Below are 8 gold vacancies. For each one, VASP calculations at the PBEsol level give the defect formation energy, maximum shift of a host atom and outward shift of the neighbours shown.

| crystal | crystal structure | defect | defect formation energy (eV) | max. shift of a host atom (Å) | mean outward shift of neighbours (Å) |
|---|---|---|---|---|---|
| Au2S3I | R-3m | Au vacancy (6-fold site), cell of 23 atoms | -0.25 | 2.915 | -0.4 |
| Zr2AuIrSn2 | R3m | Au vacancy, cell of 23 atoms | 2.66 | 0.198 | -0.1 |
| Au5Sb | R32 | Au vacancy (next to 9 Au and 3 Sb), cell of 23 atoms | 0.17 | 0.285 | -0.1 |
| Nb3Au | Pm-3n | Au vacancy, cell of 31 atoms | 3.75 | 0.067 | -0.1 |
| CuAu3 | Cu3Au type | Au vacancy, cell of 31 atoms | 0.80 | 0.086 | -0.1 |
| Au5Sn | R32 | Au vacancy (next to 9 Au and 3 Sn), cell of 23 atoms | 0.33 | 0.096 | -0.1 |
| Ni4CuAuSn2 | R-3m | Au vacancy, cell of 31 atoms | 1.05 | 0.081 | 0.0 |
| AgAu2 | Immm | Au vacancy, cell of 26 atoms | 0.67 | 0.082 | 0.0 |

The maximum shift of a host atom and the defect formation energy mostly move in opposite directions: where the maximum shift of a host atom is larger, the defect formation energy is usually lower. The tendency breaks for the Au vacancy in Zr2AuIrSn2 and the Au vacancy in AgAu2. With 0.198 Å against 0.082 Å, the maximum shift of a host atom of the Au vacancy in Zr2AuIrSn2 is larger, yet its defect formation energy (2.66 eV) is higher than that of the Au vacancy in AgAu2 (0.67 eV). The Au vacancy in Au2S3I has the largest maximum shift of a host atom in the table, 2.915 Å, and the Au vacancy in Nb3Au has the smallest, 0.067 Å. The defects here are neutral, and the pure elements serve as the reference for the exchanged atoms.